The values in this table are volume per atom and density for 20 crystals of space group Cmmm, calculated in the unnamed code at the PBE level. The average atomic mass is just a consequence of the composition, so it is not an output of the calculations.

```
crystal  mean atomic mass (u)  volume per atom (Å³)  density (g/cm³)
I                      126.90                 47.79              4.4
TlBr3                  111.02                 46.23              4.0
Ba2S                   102.24                 39.29              4.3
TaBiTe4                150.05                 35.59              7.0
Tl                     204.38                 33.94             10.0
Lu                     174.97                 30.77              9.4
Mg5Se                   33.42                 28.31              2.0
AlCd2O                  66.95                 24.48              4.5
B3I2                    57.25                 23.89              4.0
BiN                    111.49                 23.75              7.8
Sc6H                    38.68                 20.91              3.1
SiGe6                   66.27                 20.16              5.5
WSi2                    80.00                 19.98              6.6
B3Cl2                   20.67                 17.25              2.0
Li3Si2N                 15.17                 16.21              1.6
Mo5Si                   84.64                 15.34              9.2
TiSi                    37.98                 14.63              4.3
WSi2C3                  46.01                 13.67              5.6
MgCd3O4                 53.19                 12.66              7.0
ZnH2                    22.47                  9.01              4.1
```

I has the largest volume per atom, at 47.79 Å³, while ZnH2 has the smallest, at 9.01 Å³. In most cases, a crystal whose mean atomic mass is higher also has a volume per atom that is larger.

Mo5Si and Mg5Se are a case where the trend breaks. Although Mo5Si has the higher mean atomic mass, at 84.64 u versus 33.42 u, its volume per atom is smaller, at 15.34 Å³ versus 28.31 Å³. Averaged over the 6 entries that contain silicon, the volume per atom is 16.66 Å³, compared with 28.13 Å³ for the remaining ones. Compare TlBr3 with BiN: the mean atomic mass is 111.02 u versus 111.49 u, nearly equal, but the volume per atom is 46.23 Å³ versus 23.75 Å³.